This table covers 16 crystals that contain aluminium. Its columns give the band gaps. The numbers come from HSE06@PBE calculations run in GPAW 26.7.0. Keep in mind how the structures were prepared. They were relaxed earlier with PBE. One column is different from the others. The mean atomic mass comes from the formula, not from the calculations. Calculations like these cannot tell us whether every one of these crystals can be made. Some of them exist only on paper.

```
crystal                    band gap (eV)  mean atomic mass (u)
CsAlO2 (Fd-3m)                       5.9                  48.0
NaAlH4 (I4_1/a)                      5.8                   9.0
AlAsO3 (R3m)                         5.5                  30.0
LaAlO3 (cubic perovskite)            5.1                  42.8
GaAlN2 (R-3m)                        3.4                  31.2
AlTlH4 (I-4m2)                       3.2                  39.2
AlAgO2 (R3m)                         2.3                  41.7
Al3GaIn2P2N4 (P1)                    2.3                  41.5
Al4AsP3 (P-4m2)                      2.2                  34.5
Al5GaAs6 (Pmm2)                      2.1                  54.5
K2NaAlAsP (Ima2)                     1.9                  39.0
Al7Sb2As2P3 (P1)                     1.9                  48.2
AlGa5As2P4 (P3m1)                    1.1                  54.1
Al2GaSb2As (Pm)                      1.0                  73.7
Al2In2SbAs3 (Fmm2)                   0.9                  78.8
AlB4Sb5 (Imm2)                       0.7                  67.9
```

There is a tendency in the table. Crystals with a larger band gap generally show a lower mean atomic mass. It holds for most crystals, but not necessarily for all. Here is one exception. The band gap of CsAlO2 is 5.9 eV, and that of Al4AsP3 is 2.2 eV. So CsAlO2 has the larger band gap. But the mean atomic mass of CsAlO2 is higher: 48.0 u, compared with 34.5 u for Al4AsP3. LaAlO3 and K2NaAlAsP give a further exception. Look first at the band gap. LaAlO3 has 5.1 eV, and K2NaAlAsP has 1.9 eV. Now look at the mean atomic mass. LaAlO3 has 42.8 u, and K2NaAlAsP has 39.0 u. So the mean atomic mass of LaAlO3 is higher, even though its band gap is larger. The table contains 4 crystals that contain oxygen. For these, the mean band gap comes to 4.7 eV. For all others it comes to 2.2 eV.